### Results for crystals of space group P3m1 that contain selenium, elastic constant C33 and longitudinal speed of sound

Below you'll find elastic constant C33 and longitudinal speed of sound of 15 crystals of space group P3m1 that contain selenium, as calculated with PET-MAD-S 1.6 in UPET 0.3.1.

| crystal | C33 (GPa) | longitudinal speed of sound (km/s) |
|---|---|---|
| SnPb5TeSe5 | 63 | 3.1 |
| Zn2Cd2TeSe2S | 101 | 3.8 |
| Cd3Hg3Te4Se2 | 69 | 2.9 |
| Cd5Hg3SeS7 | 86 | 3.6 |
| Cd5HgTe4Se2 | 69 | 3.0 |
| Mg2Zn4Se3S3 | 118 | 4.9 |
| MgZn2Te2Se | 89 | 3.9 |
| MgCu7Se2S6 | 122 | 4.8 |
| Cd3HgTe2Se2 | 72 | 3.1 |
| MgCu5Se3S3 | 118 | 4.6 |
| Ge2SnTe2Se | 26 | 3.1 |
| Zn2Hg2SeS3 | 112 | 3.7 |
| Hg4TeSe2S | 77 | 2.9 |
| Cd4TeSe2S | 76 | 3.5 |
| Mg6TeSeS4 | 89 | 5.4 |

- Splitting the table, the 5 crystals that contain magnesium average 4.7 km/s in longitudinal speed of sound, and the others 3.3 km/s.
- By and large, the elastic constant C33 is higher for crystals whose longitudinal speed of sound is higher.
- An exception shows up with SnPb5TeSe5, whose longitudinal speed of sound of 3.1 km/s is higher than that of Hg4TeSe2S (2.9 km/s). Its elastic constant C33, 63 GPa, is nonetheless lower than the 77 GPa of Hg4TeSe2S.
- Mg6TeSeS4 and MgCu5Se3S3 break the pattern as well. The longitudinal speed of sound of Mg6TeSeS4 is higher, at 5.4 km/s compared with 4.6 km/s, but its elastic constant C33 (89 GPa) is lower than that of MgCu5Se3S3 (118 GPa).